## Mean nearest-neighbour distance, effective electron mass and lattice thermal conductivity at 300 K in crystals that contain zinc, computed values

For 6 crystals that contain zinc, mean nearest-neighbour distance, effective electron mass and lattice thermal conductivity at 300 K were computed using r2SCAN in the unnamed code, and the results are collected below.

| crystal | mean nearest-neighbour distance (Å) | electron mass (mₑ) | lattice thermal conductivity at 300 K (W/(m K)) |
|---|---|---|---|
| ZnCdSeS (Pmm2) | 2.44 | 0.14 | 9 |
| Mg2Zn2CdTe5 (I-4m2) | 2.72 | 0.15 | 6 |
| ZnTlF3 (cubic perovskite) | 2.23 | 0.52 | 2 |
| Zn2GaIn3O8 (R-3m) | 2.04 | 0.22 | 14 |
| Zn2Cd3Te5 (R3m) | 2.73 | 0.10 | 4 |
| ZnCdHgTe3 (Imm2) | 2.75 | 0.06 | 1 |

The lattice thermal conductivity at 300 K ranges from 1 W/(m K) for ZnCdHgTe3 to 14 W/(m K) for Zn2GaIn3O8. A larger mean nearest-neighbour distance tends to come with a lower lattice thermal conductivity at 300 K in this set. Not every pair fits. Mg2Zn2CdTe5 has 2.72 Å for the mean nearest-neighbour distance and ZnTlF3 has 2.23 Å, but the lattice thermal conductivity at 300 K of Mg2Zn2CdTe5 (6 W/(m K)) is higher than that of ZnTlF3 (2 W/(m K)). Splitting the table, the 3 crystals that contain tellurium give a mean lattice thermal conductivity at 300 K of 4 W/(m K), and the remaining ones 8 W/(m K). These calculations say nothing about whether every crystal here can be made. Several may exist only on paper.